The ionisation energy, electron affinity and minimum direct gap of 12 films with (001) faces were determined by HSE06@PBE calculations in GPAW and are presented below. Structural relaxation preceded the present calculations and was carried out with PBE.

| crystal | crystal structure | film | ionisation energy (eV) | electron affinity (eV) | minimum direct gap (eV) |
|---|---|---|---|---|---|
| ZnWO4(001) | P2/c | 5.0 Å | 9.10 | 3.367 | 5.736 |
| AlGaO3(001) | C2/m | 16.8 Å | 8.40 | 5.158 | 3.335 |
| MoPbO4(001) | I4_1/a | 15.4 Å | 8.08 | 3.936 | 4.223 |
| Na4SnS4(001) | P-42_1c | 14.0 Å | 6.64 | 3.639 | 3.001 |
| BaI2(001) | Pnma | 21.7 Å | 6.43 | 1.994 | 4.481 |
| Ge(001) | P4_32_12 | 3.6 Å, H-capped | 6.21 | 2.713 | 3.538 |
| HfO2(001) | rutile | 4.9 Å | 6.02 | 1.909 | 4.117 |
| BaAg2SnSe4(001) | I222 | 8.6 Å | 5.80 | 3.964 | 1.834 |
| Ba2HfO4(001) | I4/mmm | 20.3 Å | 4.83 | 0.825 | 4.148 |
| PbS(001) | rock salt | 15.1 Å | 4.74 | 3.464 | 1.276 |
| SiGe2(001) | Cmcm | 9.9 Å, H-capped | 4.70 | 3.635 | 1.063 |
| KNaTe(001) | Pnma | 18.7 Å | 4.08 | 1.565 | 2.514 |

In general, the ionisation energy is higher where the minimum direct gap is larger, although the relation is not strict. A counterexample is given by Ba2HfO4(001) and Na4SnS4(001). With a minimum direct gap of 4.148 eV, Ba2HfO4(001) exceeds Na4SnS4(001) (3.001 eV) in this respect, but its ionisation energy, 4.83 eV, is lower than the 6.64 eV found for Na4SnS4(001).